## Maximum shift of a host atom and density of states near the Fermi level of aluminium interstitials in crystals that contain aluminium

The table gives calculated maximum shift of a host atom and density of states near the Fermi level for 12 aluminium interstitials in crystals that contain aluminium. The calculations were done in VASP at the PBEsol level.

```json
[
  {"crystal": "Ti2AlN", "crystal structure": "P6_3/mmc", "defect": "Al interstitial, cell of 33 atoms", "max. shift of a host atom (Å)": 0.84, "DOS within 0.4 eV of the Fermi level (states/eV per atom)": 0.44},
  {"crystal": "SrAl2", "crystal structure": "cubic Laves", "defect": "Al interstitial, cell of 25 atoms", "max. shift of a host atom (Å)": 0.64, "DOS within 0.4 eV of the Fermi level (states/eV per atom)": 0.44},
  {"crystal": "Al3Ga3PN5", "crystal structure": "P3m1", "defect": "Al interstitial, cell of 37 atoms", "max. shift of a host atom (Å)": 1.10, "DOS within 0.4 eV of the Fermi level (states/eV per atom)": 0.11},
  {"crystal": "Al3In3As2N4", "crystal structure": "P3m1", "defect": "Al interstitial, cell of 37 atoms", "max. shift of a host atom (Å)": 1.90, "DOS within 0.4 eV of the Fermi level (states/eV per atom)": 0.10},
  {"crystal": "Hf4Al2CN", "crystal structure": "P-3m1", "defect": "Al interstitial, cell of 33 atoms", "max. shift of a host atom (Å)": 0.89, "DOS within 0.4 eV of the Fermi level (states/eV per atom)": 0.33},
  {"crystal": "NbAl12", "crystal structure": "Im-3", "defect": "Al interstitial, cell of 27 atoms", "max. shift of a host atom (Å)": 0.68, "DOS within 0.4 eV of the Fermi level (states/eV per atom)": 0.38},
  {"crystal": "YAl3", "crystal structure": "P6_3/mmc", "defect": "Al interstitial, cell of 25 atoms", "max. shift of a host atom (Å)": 1.08, "DOS within 0.4 eV of the Fermi level (states/eV per atom)": 0.30},
  {"crystal": "Al7GaAs8", "crystal structure": "C2/m", "defect": "Al interstitial, cell of 33 atoms", "max. shift of a host atom (Å)": 0.47, "DOS within 0.4 eV of the Fermi level (states/eV per atom)": 0.21},
  {"crystal": "BaAl9Fe2", "crystal structure": "P6/mmm", "defect": "Al interstitial, cell of 25 atoms", "max. shift of a host atom (Å)": 1.10, "DOS within 0.4 eV of the Fermi level (states/eV per atom)": 0.44},
  {"crystal": "Al3InC3", "crystal structure": "P-6m2", "defect": "Al interstitial, cell of 29 atoms", "max. shift of a host atom (Å)": 0.24, "DOS within 0.4 eV of the Fermi level (states/eV per atom)": 0.15},
  {"crystal": "Al", "crystal structure": "hcp", "defect": "Al interstitial, cell of 73 atoms", "max. shift of a host atom (Å)": 1.39, "DOS within 0.4 eV of the Fermi level (states/eV per atom)": 0.46},
  {"crystal": "Al2Cu", "crystal structure": "antifluorite", "defect": "Al interstitial, cell of 25 atoms", "max. shift of a host atom (Å)": 0.14, "DOS within 0.4 eV of the Fermi level (states/eV per atom)": 0.27}
]
```

In this table we could not see any clear relation between the maximum shift of a host atom and the density of states near the Fermi level.